Calculated change in volume per atom and distance to the site's neighbours of copper-doped crystals that contain oxygen

For this exercise I calculated the change in volume per atom and distance to the site's neighbours of 6 copper-doped crystals that contain oxygen with r2SCAN+D3(BJ), running the unnamed code, and collected the results in the table below.

| crystal | crystal structure | defect | change in volume (%) | mean distance to neighbours (Å) |
|---|---|---|---|---|
| HgO | Pnma | Cu-doped, cell of 32 atoms | -2.74 | 1.890 |
| GeO2 | rutile | Cu-doped, cell of 24 atoms | 0.73 | 1.908 |
| NiO2 | CdI2 type | Cu-doped, cell of 27 atoms | -0.55 | 1.911 |
| TiO2 | I4_1/amd | Cu-doped, cell of 54 atoms | -0.30 | 1.917 |
| MgGeO3 | R-3 | Cu-doped, cell of 40 atoms | 0.11 | 2.106 |
| Mg4CdO5 | I4/m | Cu-doped, cell of 40 atoms | -2.12 | 2.144 |

Among these crystals, knowing the distance to the site's neighbours tells me little about the change in volume per atom. The distance to the site's neighbours ranges from 1.890 Å for Cu-doped HgO up to 2.144 Å for Cu-doped Mg4CdO5.